The elastic constant C11 and density of crystals that contain calcium

This table collects 8 crystals that contain calcium together with their elastic constant C11 and density. The values come from calculations with vdW-DF-cx, run in SIESTA 5.4.2.

| crystal | C11 (GPa) | density (g/cm³) |
|---|---|---|
| BaCaNb2O6 (Fm-3m) | 374 | 5.7 |
| CaZnTe2 (R-3m) | 79 | 5.4 |
| Ca3PbO (Pm-3m) | 116 | 5.1 |
| CaMgGe (half-Heusler) | 96 | 2.9 |
| CaS (rock salt) | 142 | 2.6 |
| CaAl2S4 (spinel) | 76 | 2.5 |
| CaSiF6 (Fm-3m) | 172 | 2.4 |
| CaAl2 (P6/mmm) | 138 | 2.3 |

The highest elastic constant C11 belongs to BaCaNb2O6 (374 GPa), and the lowest to CaAl2S4 (76 GPa). Knowing the elastic constant C11 of a crystal here does not tell you much about its density.